Here are 20 crystals of space group P3m1 that contain oxygen with their formation energy and band gap. The values come from PBE calculations run in Quantum ESPRESSO. The mean atomic mass is taken from the formula, not from any of the calculations.

| crystal | formation energy (eV/atom) | band gap (eV) | mean atomic mass (u) |
|---|---|---|---|
| LaAgTeO | -1.49 | 0.0 | 97.6 |
| NbWCO | -0.53 | 0.0 | 76.2 |
| La5YO9 | -3.41 | 3.8 | 61.8 |
| MgCd2Sn3O6 | -1.14 | 0.0 | 58.4 |
| Zn3Cd2SnO6 | -1.12 | 0.0 | 53.0 |
| GaAgO2 | -0.92 | 0.0 | 52.4 |
| BaSrMnSnO6 | -2.11 | 1.6 | 49.5 |
| NaLiTaO2 | -1.60 | 0.0 | 48.6 |
| ZrSn3O8 | -1.72 | 2.1 | 47.9 |
| MgZnCd2O4 | -1.46 | 0.4 | 47.3 |
| CdCo2O3 | -0.70 | 0.0 | 46.4 |
| GaCuO2 | -1.01 | 0.0 | 41.3 |
| NaCu4SO3 | -0.41 | 0.0 | 39.7 |
| Mg2CdO3 | -2.02 | 1.0 | 34.8 |
| LaScAl2O6 | -2.73 | 3.0 | 33.4 |
| SiGe3O8 | -1.79 | 3.2 | 31.2 |
| NaLiNbO2 | -1.67 | 0.0 | 31.0 |
| AlCuO2 | -1.59 | 0.0 | 30.6 |
| ZrTi3O8 | -3.07 | 3.4 | 30.2 |
| Mg4SiGeO8 | -2.51 | 3.8 | 23.3 |

The formation energy and the band gap tend to move in opposite directions here. Where the formation energy is higher, the band gap is usually smaller. One exception is MgZnCd2O4 compared with NaLiNbO2: the formation energy of MgZnCd2O4 is higher (-1.46 eV/atom against -1.67 eV/atom), but its band gap is larger, at 0.4 eV against 0.0 eV. NaCu4SO3 has the highest formation energy in the table (-0.41 eV/atom), and La5YO9 has the lowest formation energy (-3.41 eV/atom).